# Results for elemental crystals: density and volume per atom

Listed below are the density and volume per atom of 11 elemental crystals, as calculated with BLYP in GPAW 26.7.0.

<table>
<tr><th>crystal</th><th>structure</th><th>density (g/cm³)</th><th>volume per atom (Å³)</th></tr>
<tr><td>W</td><td>bcc</td><td>18.4</td><td>16.60</td></tr>
<tr><td>Hf</td><td>hcp</td><td>12.8</td><td>23.12</td></tr>
<tr><td>Fe</td><td>bcc</td><td>7.9</td><td>11.78</td></tr>
<tr><td>Ta</td><td>bcc</td><td>16.0</td><td>18.79</td></tr>
<tr><td>Zr</td><td>hcp</td><td>6.3</td><td>24.10</td></tr>
<tr><td>Mg</td><td>I4/mmm</td><td>1.7</td><td>23.69</td></tr>
<tr><td>Te</td><td>Pm-3m</td><td>5.9</td><td>35.64</td></tr>
<tr><td>Si</td><td>diamond</td><td>2.2</td><td>21.19</td></tr>
<tr><td>Mo</td><td>bcc</td><td>9.7</td><td>16.37</td></tr>
<tr><td>Ca</td><td>bcc</td><td>1.6</td><td>42.27</td></tr>
<tr><td>Ge</td><td>P6_3/mmc</td><td>4.7</td><td>25.50</td></tr>
</table>

Of all crystals here, Fe comes out with the smallest volume per atom, 11.78 Å³. At the other end is Ca, with 42.27 Å³. The density and the volume per atom tend to move in opposite directions: where the density is higher, the volume per atom is usually smaller.

An exception: Ta has a density of 16.0 g/cm³ and Fe one of 7.9 g/cm³, so the density of Ta is higher. Even so, the volume per atom of Ta (18.79 Å³) is larger than that of Fe (11.78 Å³). The density of Ta is higher than that of Fe, despite its larger volume per atom. Its atoms are heavier on average (180.95 u against 55.84 u), and since density is mean atomic mass divided by volume per atom, this is what decides it.